# Crystals of four elements: band gap and effective electron mass

In this exercise we work with 6 crystals of four elements, whose band gap and effective electron mass were computed at the MVS level in VASP. The crystal structures used here had previously been relaxed with HSE06. Only the mean atomic mass was obtained without calculation, simply from the formula.

```
crystal     structure  band gap (eV)  mean atomic mass (u)  electron mass (mₑ)
Al2CuAuS4         I-4           2.18                  55.3               0.247
MgSiSbAs   I2_12_12_1           1.38                  62.3               0.270
MgSiSbAs          P-4           1.51                  62.3               0.456
RbK2Nb3O9        P3m1           3.15                  39.1               1.080
Rb2KNb3O9        P3m1           3.26                  42.2               1.221
Ba2RuBiO6       Fm-3m           0.33                  68.1               1.669
```

Plotted against each other, effective electron mass and mean atomic mass would show no clear trend in this table. If only the 3 crystals that contain oxygen are taken, the mean effective electron mass is 1.323 mₑ. Without them it is 0.324 mₑ. Of all entries, Ba2RuBiO6 shows the largest effective electron mass (1.669 mₑ), while Al2CuAuS4 shows the smallest (0.247 mₑ).